For this numerical experiment the band gaps of 10 crystals of space group P-43m were calculated with PBE, using CP2K, and the results are collected in the following table. As a preliminary step, the crystal structures had been relaxed with PBEsol, and these structures were then used unchanged. Unlike the other columns, the mean atomic mass was not calculated but derived from the formula of each crystal.

| crystal | mean atomic mass (u) | band gap (eV) |
|---|---|---|
| Si5C3 | 22.06 | 0.0 |
| Si7C | 26.08 | 0.0 |
| TiNb3O8 | 37.88 | 0.0 |
| Mg4OsN4 | 38.16 | 0.0 |
| Mg3Cu3P4 | 38.74 | 0.0 |
| Si5Ge3 | 44.79 | 0.6 |
| Ti4Ni4Si3Ge | 48.59 | 0.8 |
| Hf3TiO8 | 59.28 | 3.5 |
| Rb4GeS4 | 60.30 | 2.2 |
| Cs4SnS4 | 86.51 | 2.4 |

A general tendency emerges from the data, in that a larger band gap is usually found in crystals with a higher mean atomic mass. An exception to the trend appears when Rb4GeS4 is compared with Hf3TiO8. The mean atomic mass of Rb4GeS4, 60.30 u, is higher than that of Hf3TiO8, 59.28 u, and still its band gap is smaller, 2.2 eV against 3.5 eV.